# Calculated mean nearest-neighbour distance, surface energy and work function for a set of films with (0001) faces

Listed below are 6 films with (0001) faces together with their mean nearest-neighbour distance, surface energy and work function. These quantities were computed with PBE, and the calculations were run in GPAW 26.7.0.

| crystal | crystal structure | film | mean nearest-neighbour distance (Å) | surface energy (J/m²) | work function (eV) |
|---|---|---|---|---|---|
| Ag(0001) | hcp | 19.1 Å | 2.923 | 0.764 | 4.4 |
| Te(0001) | P3_121 | 15.9 Å | 2.848 | 0.353 | 4.6 |
| Zn(0001) | hcp | 10.2 Å | 2.626 | 0.297 | 4.2 |
| Ru(0001) | hcp | 10.7 Å | 2.610 | 2.646 | 4.9 |
| Cu(0001) | hcp | 10.6 Å | 2.563 | 1.247 | 4.7 |
| WSi2(0001) | P6_422 | 6.6 Å | 2.536 | 1.976 | 4.4 |

The surface energy ranges from 0.297 J/m² for Zn(0001) to 2.646 J/m² for Ru(0001). The surface energy and the work function vary largely in the same direction: a higher surface energy usually coincides with a larger work function. WSi2(0001) and Te(0001) do not follow the tendency. The surface energy is 1.976 J/m² for WSi2(0001) and 0.353 J/m² for Te(0001), so higher for WSi2(0001), while the work function of WSi2(0001) (4.4 eV) is smaller than that of Te(0001) (4.6 eV).